**Calculated values of formation energy, Fermi velocity, density and volume per atom for crystals that contain zirconium**

For 10 crystals that contain zirconium, I calculated the formation energy, Fermi velocity, density and volume per atom with PBE as implemented in GPAW 26.7.0. The results are collected in the following table. I should add that these results say nothing about whether each crystal can actually be made. Some have not been made and exist only on paper.

```
crystal   structure  formation energy (eV/atom)  mean Fermi velocity (×10⁵ m/s)  density (g/cm³)  volume per atom (Å³)
ZrSbS2         Pmm2                       −0.76                             3.9              5.1                22.390
ZrHClO         Pmm2                       −1.28                             2.2              4.2                14.274
ZrNbCN       P4/mmm                       −1.05                             7.8              7.4                11.735
ZrH        P4_2/mmc                       −0.44                             3.5              5.9                13.015
Zr2CN        P4/mmm                       −1.40                             8.0              6.9                12.515
ZrSiGe2       P-4m2                        0.33                             2.9              4.3                25.548
CeZr3    Cu3Au type                        0.12                             3.0              7.1                24.338
Zr2CN          R-3m                       −1.40                             8.0              6.9                12.539
ZrHfSi2        Cmmm                       −0.51                             4.4              7.5                17.976
ZrAlSiC         R3m                       −0.27                             4.6              4.5                14.712
```

The 3 crystals that contain nitrogen have a mean Fermi velocity of 7.9 ×10⁵ m/s, compared with 3.5 ×10⁵ m/s for the others. There is a general tendency for the volume per atom to be smaller when the Fermi velocity is higher. For ZrSbS2 and ZrHClO, the trend is reversed: ZrSbS2 has the higher Fermi velocity of the two (3.9 ×10⁵ m/s and 2.2 ×10⁵ m/s), but the volume per atom of ZrSbS2 (22.390 Å³) is larger than that of ZrHClO (14.274 Å³).